The following table gathers calculated values of the entropy at 298 K, heat capacity at 300 K and maximum zone-centre phonon frequency without LO shift for 12 crystals that contain magnesium. All of them come from PET-OMAD-S calculations carried out in UPET 0.3.1.

| crystal | entropy at 298 K (J/(K·mol of atoms)) | isobaric heat capacity at 300 K (J/(K·mol of atoms)) | max. phonon at Γ, no LO shift (cm⁻¹) |
|---|---|---|---|
| CaMgC2O6 (R-3) | 16.1 | 15.8 | 1426 |
| KMgH3 (cubic perovskite) | 14.9 | 14.8 | 1218 |
| MgGeO3 (R-3) | 14.4 | 18.1 | 682 |
| KMgF3 (cubic perovskite) | 25.1 | 22.2 | 469 |
| MgZnBeTe3 (P3m1) | 36.0 | 23.1 | 466 |
| MgGeS3 (R-3) | 26.4 | 22.6 | 367 |
| LiMgPtSn (F-43m) | 32.9 | 23.5 | 340 |
| MgCdS2 (R3m) | 31.1 | 22.7 | 331 |
| Li2MgIn (Heusler) | 29.9 | 23.2 | 330 |
| Li2MgTl (Heusler) | 32.7 | 23.6 | 317 |
| MgGeSe3 (R-3) | 35.1 | 23.9 | 264 |
| BaMg2 (P6_3/mmc) | 43.6 | 25.4 | 213 |

As a rule, crystals with a higher heat capacity at 300 K also tend to have a higher entropy at 298 K, though the tendency is not strict. One exception is Li2MgTl: its heat capacity at 300 K of 23.6 J/(K·mol of atoms) is higher than that of MgZnBeTe3 (23.1 J/(K·mol of atoms)), but its entropy at 298 K, 32.7 J/(K·mol of atoms), is lower than the 36.0 J/(K·mol of atoms) of MgZnBeTe3. The entropy at 298 K spans a range from 14.4 J/(K·mol of atoms) for MgGeO3 to 43.6 J/(K·mol of atoms) for BaMg2.